My calculations with PBEsol in VASP gave the mean nearest-neighbour distance, effective electron mass, density and effective hole mass of the 7 crystals that contain zirconium shown in the table.

| crystal | structure | mean nearest-neighbour distance (Å) | electron mass (mₑ) | density (g/cm³) | hole mass (mₑ) |
|---|---|---|---|---|---|
| ZrHf3Pt4Ge4 | P-43m | 2.64 | 1.039 | 12.368 | 0.3 |
| ZrHfSn2O6 | Fm-3m | 2.22 | 0.239 | 7.200 | 0.4 |
| ZrHf2N4 | spinel | 2.11 | 0.250 | 9.141 | 0.6 |
| Zr2HfGeO8 | Pmmm | 2.01 | 0.365 | 6.528 | 2.0 |
| ZrGe3O8 | C2/m | 1.91 | 0.308 | 5.909 | 1.5 |
| Zr3Ge3N8 | P-6 | 1.91 | 0.349 | 4.881 | 1.3 |
| Zr3Si3N8 | C2 | 1.80 | 0.647 | 4.736 | 1.4 |

The density ranges from 4.736 g/cm³ for Zr3Si3N8 to 12.368 g/cm³ for ZrHf3Pt4Ge4. As far as I can see, the density tends to be higher where the mean nearest-neighbour distance is larger, with some exceptions.

An example that breaks the pattern is ZrHfSn2O6 compared with ZrHf2N4. Its mean nearest-neighbour distance (2.22 Å) is larger than that of ZrHf2N4 (2.11 Å), and still its density (7.200 g/cm³) is lower than the 9.141 g/cm³ of ZrHf2N4. I split the table into the 4 crystals that contain hafnium and the rest. The first group has a mean density of 8.809 g/cm³, the second one of 5.175 g/cm³.